# Crystals that contain zinc and their calculated band gap and formation energy

For 8 crystals that contain zinc, I calculated the band gap and formation energy with r2SCAN, using GPAW 26.7.0. The values are collected below.

| crystal | band gap (eV) | formation energy (eV/atom) |
|---|---|---|
| ZnPbSe2 (I4/mcm) | 0.00 | -0.5978 |
| TiZnH6 (R-3m) | 0.00 | 0.2944 |
| MgZn2 (P6_3/mmc) | 0.00 | -0.1518 |
| ZnPtSi (half-Heusler) | 0.00 | -0.4464 |
| Mg2ZnCd3S6 (P2/m) | 0.74 | -1.0129 |
| ZnPbTeS (R3m) | 1.07 | -0.4905 |
| CaZn3O4 (Pmm2) | 1.69 | -1.9321 |
| Na12Zn2SeS7 (P3m1) | 2.60 | -1.2532 |

- The band gap and the formation energy broadly move in opposite directions. Crystals with a larger band gap mostly have a lower formation energy.
- Compare ZnPbTeS with ZnPbSe2. The band gap is 1.07 eV for ZnPbTeS and 0.00 eV for ZnPbSe2, so it is larger for ZnPbTeS, yet the formation energy of ZnPbTeS, -0.4905 eV/atom, is higher than the -0.5978 eV/atom of ZnPbSe2.
- The highest formation energy in the table belongs to TiZnH6 (0.2944 eV/atom), and the lowest to CaZn3O4 (-1.9321 eV/atom).